### Work function, density of states near the Fermi level and surface energy for films that contain tantalum

The table lists the work function, density of states near the Fermi level and surface energy of 16 films that contain tantalum, calculated with LDA in GPAW 26.7.0.

| crystal | crystal structure | film | work function (eV) | DOS within 0.2 eV of the Fermi level (states/eV per atom) | surface energy (J/m²) |
|---|---|---|---|---|---|
| HfTaN2(11-20) | P-6m2 | 9.0 Å | 4.327 | 0.48 | 2.951 |
| TaRuO4(100) | Cmmm | 6.4 Å | 5.146 | 0.80 | 1.536 |
| TiTaSi4(110) | F222 | 6.2 Å | 4.466 | 0.68 | 2.830 |
| TaNbN2(11-20) | P-6m2 | 5.8 Å | 4.434 | 0.63 | 3.445 |
| TaNbAsP(100) | Imm2 | 5.0 Å | 4.841 | 0.81 | 2.872 |
| TaMoC2(11-20) | P-6m2 | 7.3 Å | 4.446 | 0.61 | 3.476 |
| TaGeC2(10-10) | P6_3mc | 8.4 Å | 4.576 | 0.32 | 1.846 |
| TaNbC2(11-20) | R-3m | 6.3 Å | 4.405 | 0.42 | 3.739 |
| TiTaWMo(010) | Cmm2 | 9.1 Å | 4.932 | 1.13 | 2.779 |
| TiTaGe2(010) | Amm2 | 8.9 Å | 4.015 | 0.79 | 1.937 |
| YTaC2(10-10) | R-3m | 5.6 Å | 4.081 | 0.62 | 3.396 |
| TiTaSi2Ge2(110) | F222 | 8.4 Å | 4.437 | 0.62 | 2.436 |
| TiTaAl4(010) | Amm2 | 7.7 Å | 4.548 | 0.50 | 2.017 |
| Hf2Ta3(110) | C2/m | 8.8 Å | 4.250 | 1.33 | 2.615 |
| TaSi2(0001) | P6_222 | 6.5 Å | 4.422 | 0.80 | 2.669 |
| TaW5(100) | P2/m | 10.9 Å | 4.406 | 0.78 | 4.126 |

Hf2Ta3(110) has the highest density of states near the Fermi level, at 1.33 states/eV per atom. TaGeC2(10-10) has the lowest, at 0.32 states/eV per atom. The density of states near the Fermi level varies without a clear pattern when the crystals are ordered by surface energy.